Exercise: band gaps of crystals that contain sulfur

This exercise uses calculated data for 15 crystals that contain sulfur. The table gives band gaps, obtained with RPBE in Quantum ESPRESSO. The crystal structures were relaxed beforehand with PBE. The calculations do not produce the mean atomic mass. That value is fixed by the composition of each crystal.

| crystal | band gap (eV) | mean atomic mass (u) |
|---|---|---|
| ZrIn2S2N2 (P-6m2) | 0.00 | 59 |
| Nb4CS2N (P-3m1) | 0.00 | 58 |
| Cu2MoSnS6 (R3) | 0.00 | 53 |
| LaFeSO2 (P4/mmm) | 0.00 | 52 |
| PdS2 (Pa-3) | 0.00 | 57 |
| Mg2Cd2SeS3 (Cmmm) | 0.16 | 56 |
| LaAgSO (P3m1) | 0.34 | 74 |
| BaLa3As3S (P-6m2) | 0.86 | 101 |
| Cd4SeS3 (Amm2) | 0.95 | 78 |
| CdS (zinc blende) | 1.21 | 72 |
| CdS (wurtzite) | 1.28 | 72 |
| Zn4TeSe2S (I-4) | 1.31 | 72 |
| Lu4S3O3 (Cm) | 2.06 | 84 |
| Ca3Se2S (P3m1) | 2.16 | 52 |
| HfSO5 (Pnma) | 4.36 | 42 |

Plotting the band gap against the mean atomic mass would give a scattered picture. In this table the two show no clear connection.